Each row is one of 9 films that contain copper. The work function and maximum atomic spin moment come from calculations with WC. The program was SIESTA. The structures were relaxed beforehand with PBEsol.

```
crystal         crystal structure                     film  work function (eV)  max. spin moment of an atom (μB)
CoNi2Cu(110)                 Pmm2                    8.0 Å                5.09                               1.8
KMnCuS2(100)                I-4m2                    5.8 Å                3.64                               4.0
Co3Cu2Si4(110)                  –  11 Å, Cu at the surface                4.42                               0.5
NiCu(110)                    C2/m                    9.5 Å                4.33                               0.5
CoCu(001)                    P2/m                    6.1 Å                5.00                               1.7
CoCu4(100)                   C2/m                    3.7 Å                4.84                               1.8
AlCoCu(110)                  I4mm                    6.0 Å                4.68                               1.0
CrCuS2(11-20)                 R3m                    3.5 Å                4.86                               2.9
MnCu2Sn(001)                 Cmcm                    8.6 Å                4.31                               4.0
```

These crystals show no clear relation between maximum atomic spin moment and work function.